## Calculated volume per atom, maximum atomic spin moment and formation energy of crystals of space group R32

We calculate the volume per atom, maximum atomic spin moment and formation energy of 14 crystals of space group R32 with PBE, using VASP, and collect the results in the table below. The column with the mean atomic mass follows from the formula and does not depend on the calculations.

| crystal | volume per atom (Å³) | max. spin moment of an atom (μB) | formation energy (eV/atom) | mean atomic mass (u) |
|---|---|---|---|---|
| GdYAl2O6 | 10.47 | 6.78 | −3.291 | 39.61 |
| ZrTi2PbO6 | 12.13 | 0.72 | −2.504 | 49.02 |
| CaZrFe2O6 | 11.33 | 3.71 | −2.146 | 33.90 |
| BaHfFe2O6 | 11.89 | 3.12 | −2.022 | 52.35 |
| CaTiRu2O6 | 11.10 | 0.69 | −1.724 | 38.61 |
| LiMnC2O6 | 10.14 | 3.85 | −1.522 | 18.19 |
| CrBiO3 | 13.20 | 2.84 | −1.421 | 61.79 |
| LiFe2CuO6 | 9.17 | 2.02 | −1.057 | 27.82 |
| Mg8Ni3Pt3Si2 | 15.36 | 0.00 | −0.488 | 63.25 |
| Mn6TeSe5 | 19.90 | 4.04 | −0.407 | 71.01 |
| Sr3EuSi8 | 23.19 | 6.56 | −0.375 | 53.29 |
| Mg4Ni3Ge | 15.10 | 0.00 | −0.194 | 43.24 |
| Fe6TeSe5 | 17.67 | 2.75 | −0.152 | 71.46 |
| Li4Fe3Ge | 14.30 | 2.46 | 0.192 | 33.49 |

As the volume per atom rises, the formation energy tends to rise too. ZrTi2PbO6 and LiFe2CuO6 go against the tendency. The volume per atom of ZrTi2PbO6 is larger (12.13 Å³, compared with 9.17 Å³), and still its formation energy is lower: −2.504 eV/atom compared with −1.057 eV/atom.

Averaged over the 8 crystals that contain oxygen, the formation energy comes to −1.961 eV/atom. The other crystals give a mean of −0.237 eV/atom. The formation energy ranges from −3.291 eV/atom for GdYAl2O6 up to 0.192 eV/atom for Li4Fe3Ge.

These calculations do not tell us whether all of these crystals can be made. Some of them exist only on paper.